**Electronic permittivity and band gap for a set of crystals of space group I4mm that contain oxygen**

This table lists 6 crystals of space group I4mm that contain oxygen with their electronic permittivity and band gap. All values were calculated with PBEsol in VASP. Measured band gaps are usually larger than those calculated with PBEsol.

\begin{tabular}{lrr}
\hline
crystal & electronic relative permittivity & band gap (eV) \\
\hline
Ti2SnPbO6 & 6.92 & 1.058 \\
BaSrTi2O6 & 6.25 & 1.796 \\
ZrHfPb2O6 & 6.17 & 2.150 \\
HfTiGe2O6 & 6.22 & 1.487 \\
RbYTiO4 & 4.09 & 2.448 \\
Mg2HfTiO6 & 3.97 & 2.815 \\
\hline
\end{tabular}

Across the table, a lower electronic permittivity is mostly found in crystals whose band gap is larger. For BaSrTi2O6 and HfTiGe2O6 the tendency is reversed: band gap 1.796 eV against 1.487 eV, electronic permittivity 6.25 against 6.22, so BaSrTi2O6 has the larger band gap but the higher electronic permittivity. Of all entries, Ti2SnPbO6 has the highest electronic permittivity (6.92) and Mg2HfTiO6 the lowest (3.97).